**Density, band gap and lattice parameter a of crystals with the wurtzite structure from calculation**

In a series of ABINIT 10.8.3 calculations with AM05, the density, band gap and lattice parameter a were determined for 7 crystals with the wurtzite structure, and the table summarizes the outcome. With AM05, calculated band gaps tend to come out smaller than the measured values.

```
crystal	density (g/cm³)	band gap (eV)	a (Å)
BeS	2.40	3.535	3.42
BeO	3.02	7.614	2.69
BN	3.51	5.030	2.54
BeSe	4.31	3.182	3.62
SiSn	4.51	0.153	4.23
BeTe	5.12	2.167	3.96
ZnTe	5.67	1.305	4.30
```

The calculated lattice parameter a reaches its largest value for ZnTe, namely 4.30 Å, and its smallest for BN, namely 2.54 Å. The lattice parameter a and the band gap broadly move in opposite directions, so that crystals whose lattice parameter a is larger usually have a smaller band gap. Not all crystals follow the trend, as BeO and BN show. The lattice parameter a is larger for BeO (2.69 Å versus 2.54 Å), but the band gap of BeO, 7.614 eV, is larger than that of BN, 5.030 eV. When one element is exchanged for the next one down its group, as in BeO 2.69 Å, BeS 3.42 Å, BeSe 3.62 Å, BeTe 3.96 Å, the lattice parameter a increases at each step.